Listed in this table are 15 crystals of space group I-4m2, together with their shear modulus, maximum zone-centre phonon frequency without LO shift and minimum direct gap. All values were calculated with PBEsol using GPAW.

| crystal | shear modulus (GPa) | max. phonon at Γ, no LO shift (cm⁻¹) | minimum direct gap (eV) |
|---|---|---|---|
| Si2GeC3 | 173 | 858.23 | 2.024 |
| Al2InAs3 | 34 | 368.49 | 0.989 |
| Si2SnC3 | 138 | 796.55 | 1.634 |
| KLiZnTe2 | 11 | 349.60 | 1.592 |
| AlSnBrN2 | 62 | 835.19 | 0.353 |
| MgZn2SeS2 | 26 | 363.57 | 1.935 |
| Si2Ge | 58 | 477.87 | 0.504 |
| MgCd2Te2S | 14 | 286.28 | 1.093 |
| Al2InP2N | 44 | 484.18 | 0.327 |
| BeCd2Se3 | 21 | 473.77 | 1.038 |
| MgHg2SeS2 | 15 | 341.11 | 0.264 |
| Si2PbC3 | 121 | 750.04 | 1.057 |
| YTaSi2O8 | 98 | 1050.89 | 3.623 |
| Al2GaSbAs2 | 35 | 364.92 | 0.915 |
| TiSi2C3 | 81 | 820.58 | 0.758 |

In general, a higher maximum zone-centre phonon frequency without LO shift is accompanied by a higher shear modulus, though the relation is not strict. An exception is found in AlSnBrN2 and Si2PbC3. The maximum zone-centre phonon frequency without LO shift of AlSnBrN2 is higher (835.19 cm⁻¹ against 750.04 cm⁻¹), but its shear modulus, at 62 GPa, is lower than that of Si2PbC3, at 121 GPa. A steady decline in the shear modulus is seen as one element moves down its group: Si2GeC3 173 GPa, Si2SnC3 138 GPa, Si2PbC3 121 GPa.

Whether each of these crystals can actually be prepared is not established by such calculations. Some are known only as theoretical structures.